Using PySCF, we computed the densities of states near the Fermi level of 9 crystals that contain indium at the LDA level. The results are listed in the table. Structural relaxation had been carried out separately with r2SCAN before the properties were computed. The column for the mean atomic mass contains values derived from the chemical formulae, not from the calculations.

```
crystal             DOS within 0.2 eV of the Fermi level (states/eV per atom)  mean atomic mass (u)
AlInBi2 (R3m)                                                            0.05                 139.9
In3Ag3Bi2 (Pm)                                                           0.39                 135.8
In3Ag2 (P-3m1)                                                           0.40                 112.0
GaInSbAs (P3m1)                                                          0.12                  95.3
InAs (NiAs type)                                                         0.41                  94.9
InAs (rock salt)                                                         0.58                  94.9
GaInSbP (P3m1)                                                           0.15                  84.3
Y2GaInAs4 (P4/mmm)                                                       0.46                  82.8
InN (rock salt)                                                          0.06                  64.4
```

We find no evident connection between the mean atomic mass and the density of states near the Fermi level for this set of crystals. The mean density of states near the Fermi level is 0.39 states/eV per atom among the 4 crystals that contain arsenic and 0.21 states/eV per atom among the remaining ones.

The highest density of states near the Fermi level in the table belongs to InAs (rock salt) (0.58 states/eV per atom) and the lowest density of states near the Fermi level to AlInBi2 (0.05 states/eV per atom). The mean atomic mass of GaInSbAs (95.3 u) is close to that of InAs (NiAs type) (94.9 u), while the density of states near the Fermi level of GaInSbAs (0.12 states/eV per atom) departs clearly from that of InAs (NiAs type) (0.41 states/eV per atom).